Here we give the densities of states near the Fermi level for 14 crystals that contain indium. These are calculated values, obtained with PBE in GPAW 26.7.0. Mean atomic masses were not computed in this study but derived from the formulas.

| crystal | DOS within 0.2 eV of the Fermi level (states/eV per atom) | mean atomic mass (u) |
|---|---|---|
| InPt6P (P4/mmm) | 0.71 | 164.5 |
| Y2GaIn2As (Amm2) | 0.37 | 92.0 |
| AgInTe2 (P-42_1m) | 0.27 | 119.5 |
| In2CuAg5 (Pmm2) | 0.34 | 104.1 |
| InSi (zinc blende) | 0.71 | 71.5 |
| InC (rock salt) | 0.53 | 63.4 |
| GaInBiP (Pmm2) | 0.14 | 106.1 |
| In3TlBi3Sb (Amm2) | 0.32 | 162.2 |
| InPt6Bi (P4/mmm) | 0.43 | 186.8 |
| In4Au (Ccce) | 0.40 | 131.2 |
| InAu4Ge (P-6m2) | 0.32 | 162.6 |
| Zr3Ti3In2C2 (P4mm) | 0.66 | 67.1 |
| Li4InAuSn2 (R-3m) | 0.31 | 72.1 |
| Ba2VInO6 (P4/mmm) | 0.10 | 53.6 |

No clear relation between density of states near the Fermi level and mean atomic mass shows up in this table.